Calculated mean nearest-neighbour distance and surface energy of films with (001) faces that contain antimony

Calculations with PET-OMat-S in UPET gave the mean nearest-neighbour distance and surface energy listed here for 9 films with (001) faces that contain antimony.

```
crystal	crystal structure	film	mean nearest-neighbour distance (Å)	surface energy (J/m²)
Ni3Sb4(001)	C2/m	10.4 Å	2.58	0.290
AuSb2(001)	Pa-3	6.7 Å	2.74	0.385
PdSbSe(001)	P2_13	6.3 Å	2.59	0.400
LaSb(001)	rock salt	9.8 Å	3.23	0.484
FeSbTe(001)	P2_1/c	5.9 Å	2.60	0.494
CoSbS(001)	P2_13	8.8 Å	2.30	0.768
FeSb2(001)	Pnnm	7.8 Å	2.51	0.928
OsSbSe(001)	P2_1/c	11.8 Å	2.49	1.091
OsSbS(001)	P2_1/c	8.7 Å	2.39	1.186
```

Across the table, the surface energy tends to be lower in crystals whose mean nearest-neighbour distance is larger. LaSb(001) and Ni3Sb4(001) go against this tendency. The mean nearest-neighbour distance of LaSb(001) is larger (3.23 Å against 2.58 Å), yet its surface energy is higher: 0.484 J/m² against 0.290 J/m². The surface energy is highest for OsSbS(001) (1.186 J/m²) and lowest for Ni3Sb4(001) (0.290 J/m²).